The density of states near the Fermi level and work function of films that contain titanium

We look at the density of states near the Fermi level and work function of 14 films that contain titanium. The numbers are calculated, not measured. The method is optB86b-vdW, and the program is VASP. The atomic positions and cells had already been relaxed with PBEsol.

| crystal | crystal structure | film | DOS within 0.2 eV of the Fermi level (states/eV per atom) | work function (eV) |
|---|---|---|---|---|
| TiTa(100) | Cmmm | 9.7 Å | 1.556 | 3.72 |
| ZrTi(10-10) | P-3m1 | 7.9 Å | 1.483 | 4.00 |
| Ti3Ta2(11-20) | – | 7 Å, Ta at the surface | 1.442 | 4.04 |
| TiVNiGe(100) | Pmn2_1 | 4.2 Å | 1.197 | 4.72 |
| Ti2TaAl3(110) | Pmmm | 9.2 Å | 0.954 | 4.59 |
| Ti3Al2(11-20) | – | 7 Å, Al at the surface | 0.919 | 4.33 |
| TiZn3(111) | Cu3Au type | 8.9 Å | 0.870 | 4.23 |
| TiAl(001) | C2/m | 17.3 Å | 0.818 | 3.95 |
| TiGe2(010) | Immm | 5.3 Å | 0.731 | 4.43 |
| Ti2Ni2GeSn(110) | – | 8 Å, Sn at the surface | 0.698 | 4.70 |
| TiSi(100) | – | 7 Å, Ti at the surface | 0.671 | 4.06 |
| TiNbSi2(100) | – | 7 Å, Nb at the surface | 0.662 | 4.02 |
| Ti2N(001) | I4_1/amd | 4.4 Å | 0.578 | 3.47 |
| Ti2CrN3(010) | Immm | 8.3 Å | 0.393 | 3.60 |

Of all crystals in the table, TiVNiGe(100) has the largest work function, at 4.72 eV. The smallest work function belongs to Ti2N(001), at 3.47 eV. The density of states near the Fermi level does not follow the work function in any clear way. Neither rises nor falls with the other. The 3 crystals that contain germanium have a mean work function of 4.62 eV. The others have a mean of 4.00 eV. For Ti3Ta2(11-20) and TiSi(100), the work function nearly matches, at 4.04 eV and 4.06 eV. The density of states near the Fermi level clearly does not, at 1.442 states/eV per atom and 0.671 states/eV per atom.